Calculated outward shift of the neighbours and maximum shift of a host atom for point defects in crystals that contain sulfur

The table lists outward shift of the neighbours and maximum shift of a host atom for 12 point defects in crystals that contain sulfur, calculated with Stillinger-Weber in LAMMPS 22 Jul 2025.

| crystal | crystal structure | defect | mean outward shift of neighbours (Å) | max. shift of a host atom (Å) |
|---|---|---|---|---|
| Zn3Cd3SeS5 | P3m1 | Cd vacancy (site 1 of 3), cell of 35 atoms | −0.5 | 0.548 |
| Zn6SeS5 | P3m1 | Zn vacancy (site 4 of 6), cell of 35 atoms | −0.3 | 0.329 |
| Zn5Cd2Se2S5 | R3m | Zn vacancy (site 1 of 5), cell of 41 atoms | −0.3 | 0.344 |
| ZnCd3Se3S | R3m | Cd vacancy, cell of 31 atoms | −0.3 | 0.475 |
| Cd2HgTeS2 | P3m1 | Cd vacancy (next to 1 S and 3 Te), cell of 23 atoms | −0.3 | 0.412 |
| Zn3Cd3TeS5 | P3m1 | Zn-on-Cd antisite (site 3 of 3), cell of 36 atoms | −0.1 | 0.120 |
| Zn3SeS2 | P3m1 | Se vacancy (site 1 of 2), cell of 35 atoms | −0.1 | 0.100 |
| Zn2TeS | P-4m2 | Zn vacancy, cell of 31 atoms | −0.1 | 0.326 |
| ZnCdSeS | P3m1 | S-on-Se antisite, +1% biaxial strain in the (0001) plane, cell of 36 atoms | −0.1 | 0.072 |
| Zn5Se4S | R3m | Se vacancy (site 1 of 4), cell of 29 atoms | 0.0 | 0.047 |
| Cd3Hg2S5 | R3m | Cd vacancy (site 3 of 3), cell of 29 atoms | 0.0 | 0.005 |
| CdZnS2 | P3m1 | Cd-on-Zn antisite, cell of 36 atoms | 0.1 | 0.148 |

As a rule, though not without exceptions, the outward shift of the neighbours is smaller for crystals whose maximum shift of a host atom is larger. The comparison of the Cd-on-Zn antisite in CdZnS2 with the S-on-Se antisite in ZnCdSeS runs against the tendency: the maximum shift of a host atom of the Cd-on-Zn antisite in CdZnS2 is larger (0.148 Å against 0.072 Å), whereas its outward shift of the neighbours is larger (0.1 Å against −0.1 Å). The maximum shift of a host atom ranges from 0.005 Å for the Cd vacancy in Cd3Hg2S5 to 0.548 Å for the Cd vacancy in Zn3Cd3SeS5.